**Minimum direct gaps in a set of crystals of space group P3m1**

This table gathers calculated minimum direct gaps for 13 crystals of space group P3m1. The calculations were done in VASP with HSEsol. The geometries were not relaxed in this step, but earlier with PBE. We list the mean atomic mass for reference. It is worked out from the formula, not from the calculations.

```
crystal      minimum direct gap (eV)  mean atomic mass (u)
AlIn2As2P                        1.0                 72.91
TiSi2C3                          1.8                 23.34
AlIn3N4                          1.1                 53.43
BaZn2TeC                         0.7                 81.54
AlGa2P3                          2.6                 43.23
HfCdSbN                          1.1                106.67
YInN2                            1.6                 57.94
ZrTi3O8                          4.9                 30.23
LuScAl2O6                        4.4                 36.99
MgZn5Cd2Te8                      1.6                 99.80
AlInAsP                          1.3                 61.92
ZnIn6SnN8                        0.4                 61.57
BaCd2TeC                         0.5                100.35
```

ZrTi3O8 has the largest minimum direct gap here, 4.9 eV, while ZnIn6SnN8 has the smallest minimum direct gap, 0.4 eV. On the whole, the mean atomic mass goes down as the minimum direct gap goes up: where the minimum direct gap is larger, the mean atomic mass tends to be lower. HfCdSbN and ZnIn6SnN8 go against this. Although HfCdSbN has the larger minimum direct gap of the two, 1.1 eV against 0.4 eV, its mean atomic mass is higher, 106.67 u against 61.57 u.